We ran r2SCAN calculations in VASP 6.6.1 for 9 crystals of three elements. The table shows the resulting effective electron mass and minimum direct gap. Before these calculations, all structures had been relaxed with PBEsol. The mean atomic mass is not a calculated result. It follows from the formula.

```
crystal   structure  mean atomic mass (u)  electron mass (mₑ)  minimum direct gap (eV)
VBS4            I-4                 31.67                 0.8                    0.764
Cd5TeS4       I-4m2                 81.79                 0.1                    0.999
Ti3SnSe8        P-4                 74.51                 1.7                    1.221
ZnIn2Se4       Aem2                 87.27                 0.1                    1.389
Ta3AgO8        Pmmn                 64.89                 1.1                    1.780
AlGa4P5         R3m                 46.07                 0.3                    2.203
Li2PtH4      I4/mmm                 30.43                 0.4                    2.749
Na2SO4         Fddd                 20.29                 0.5                    5.859
Si2CO6         C222                 18.24                 0.5                    6.731
```

A higher mean atomic mass mostly goes with a smaller minimum direct gap here. Compare ZnIn2Se4 (mean atomic mass 87.27 u, minimum direct gap 1.389 eV) with VBS4 (mean atomic mass 31.67 u, minimum direct gap 0.764 eV). Here the crystal with the higher mean atomic mass has the larger minimum direct gap. The mean minimum direct gap is 4.790 eV for the 3 crystals that contain oxygen. It is 1.554 eV for all other entries.